MACE 0.3.16 was used with MACE-MPA-0 for all entries. The table holds minimum optical phonon frequency, bulk modulus and elastic constant C11. It covers 10 crystals that contain vanadium.

```
crystal	structure	min. optical phonon at Γ (cm⁻¹)	bulk modulus (GPa)	C11 (GPa)
V6NiCu	Pm-3	85.26	134.4	225.57
TaVN2	P-6m2	144.20	255.8	456.45
VCo6Si6	P6/mmm	-39.50	188.9	322.34
VWCN	P3m1	146.88	343.1	543.50
Nb4VSi	P4/mcc	20.85	152.4	184.75
HfNbVN3	I4mm	98.37	290.3	465.28
Ta3V3N4	P4mm	56.29	265.4	475.28
VMoAs2	P-6m2	41.94	140.9	204.40
TaNbVC3	P3m1	111.81	316.9	565.06
V4GeSnC4	P3m1	51.97	132.9	200.16
```

Among these crystals, VWCN has the highest minimum optical phonon frequency. VCo6Si6 has the lowest one. There is a trend here. Where the minimum optical phonon frequency is higher, the elastic constant C11 is mostly higher as well.

Not every pair fits. V4GeSnC4 has the higher minimum optical phonon frequency, 51.97 cm⁻¹ compared with −39.50 cm⁻¹ for VCo6Si6. Its elastic constant C11, 200.16 GPa, is lower than the 322.34 GPa of VCo6Si6. Averages help here. The 4 crystals that contain nitrogen reach a mean minimum optical phonon frequency of 111.44 cm⁻¹. The rest give a mean of 45.39 cm⁻¹. This table has a convention worth knowing. Imaginary frequencies appear as negative values. When one shows up, the structure is not stable in this form. Keep one limit in mind. The calculations do not show which crystals can be made. Some exist only in theory.